For 6 crystals that contain oxygen, we calculate the band gaps with LDA, running the calculations in ABINIT 10.8.3, and collect the results in the table below. The structures come from an earlier relaxation with PBE. Unlike the other columns, the mean atomic mass needs no calculation beyond the formula itself.

```
crystal,mean atomic mass (u),band gap (eV)
Hf2TiSiO8 (I-4m2),46.74,3.61
HfSiO4 (I4_1/amd),45.10,5.20
Cs2Li2SiO4 (P-1),41.31,3.58
MoO3 (P4/nmm),35.99,0.00
Li2MoSnO6 (R3),32.45,2.07
VCrO4 (Cmcm),27.82,0.39
```

Crystals with a higher mean atomic mass mostly have a larger band gap as well. Compare Hf2TiSiO8 with HfSiO4. The mean atomic mass is higher for Hf2TiSiO8, 46.74 u against 45.10 u, and still the band gap of Hf2TiSiO8 is smaller: 3.61 eV against 5.20 eV. On average, the band gap comes to 4.13 eV for the 3 crystals that contain silicon and to 0.82 eV for the rest. The largest band gap belongs to HfSiO4 (5.20 eV) and the smallest to MoO3 (0.00 eV).